## Calculated mean nearest-neighbour distance, density of states near the Fermi level and formation energy of crystals that contain carbon

For 10 crystals that contain carbon, we report the mean nearest-neighbour distance, density of states near the Fermi level and formation energy as obtained from calculations with PBE, run in SIESTA. The mean atomic mass is included for reference and comes from the formula, not from the calculations.

```
crystal   structure  mean nearest-neighbour distance (Å)  DOS within 0.2 eV of the Fermi level (states/eV per atom)  formation energy (eV/atom)  mean atomic mass (u)
NbAlC2         P3m1                               2.0742                                                      0.182                       -0.02                  36.0
Tl2CO          P3m1                               2.3220                                                      0.233                        0.56                 109.2
TiW2CN2       P-6m2                               2.1771                                                      0.248                       -0.90                  75.9
HfTi2WC4       C2/m                               2.1860                                                      0.303                       -0.74                  63.3
TiSi2C3        P3m1                               1.8661                                                      0.343                        0.44                  23.3
TaNb2WC4        R3m                               2.2168                                                      0.355                       -0.45                  74.8
YRe2SiC        Cmcm                               2.2118                                                      0.443                       -0.50                 100.3
HfSiSnC        P3m1                               2.1513                                                      0.550                        0.56                  84.3
Cu3CS          Pmmm                               2.0796                                                      0.693                        0.57                  46.9
Zr3CN           R-3                               2.2937                                                      0.740                       -1.16                  59.9
```

The mean nearest-neighbour distance ranges from 1.8661 Å for TiSi2C3 up to 2.3220 Å for Tl2CO. Looking at the mean atomic mass and the mean nearest-neighbour distance side by side, the two tend to increase together: a higher mean atomic mass mostly comes with a larger mean nearest-neighbour distance. An example that runs the other way is HfSiSnC, whose mean atomic mass of 84.3 u is higher than the 59.9 u of Zr3CN, while its mean nearest-neighbour distance, 2.1513 Å, is smaller than the 2.2937 Å found for Zr3CN.